We computed the volume per atom and band gap of 8 crystals of space group P6_3mc at the PBE+D3(BJ) level in the unnamed plane-wave code, and the table gathers the values.

| crystal | volume per atom (Å³) | band gap (eV) |
|---|---|---|
| MoPBr | 18.27 | 0.0 |
| MoPI | 19.89 | 0.0 |
| NbSeS | 20.11 | 0.0 |
| ZrSeS | 22.95 | 0.0 |
| HfTeS | 25.23 | 0.0 |
| AsH4F | 25.47 | 4.9 |
| Ga2TeSe | 27.28 | 0.4 |
| PbI2 | 41.96 | 2.2 |

PbI2 has the largest volume per atom in the table, at 41.96 Å³, and MoPBr has the smallest volume per atom, at 18.27 Å³. Broadly, where the band gap is larger, the volume per atom is larger too. AsH4F and Ga2TeSe run against this pattern. AsH4F has the larger band gap (4.9 eV vs. 0.4 eV), and still its volume per atom, 25.47 Å³, is smaller than the 27.28 Å³ found for Ga2TeSe.

As is common with PBE+D3(BJ), the calculated band gaps tend to be smaller than those found in measurements.